Minimum direct gap and electron affinity computed for films with (11-20) faces that contain tin

This entry recorded the minimum direct gap and electron affinity of 8 films with (11-20) faces that contain tin. All values were calculated at the PBE level with VASP 6.6.1.

```
crystal,crystal structure,film,minimum direct gap (eV),electron affinity (eV)
Ge3Sn(11-20),R3m,"4.2 Å, H-capped",1.838,3.4
Si3Sn(11-20),R3m,"6.1 Å, H-capped",1.461,3.4
Sn3TeSe2(11-20),P-3m1,4.4 Å,1.314,3.6
SnPb4Se3S2(11-20),R-3m,8.6 Å,1.036,3.5
SnPbSe2(11-20),R-3m,8.7 Å,0.977,3.7
SiSn3(11-20),R3m,"9.0 Å, H-capped",0.847,3.9
GeSn3C2(11-20),P3m1,3.8 Å,0.721,4.1
CdSnBiP(11-20),R3m,8.9 Å,0.547,4.2
```

The crystals with the larger electron affinity generally had the smaller minimum direct gap. An exception was Sn3TeSe2(11-20): its electron affinity of 3.6 eV was larger than the 3.5 eV of SnPb4Se3S2(11-20), yet its minimum direct gap, 1.314 eV, was larger than that of SnPb4Se3S2(11-20), 1.036 eV.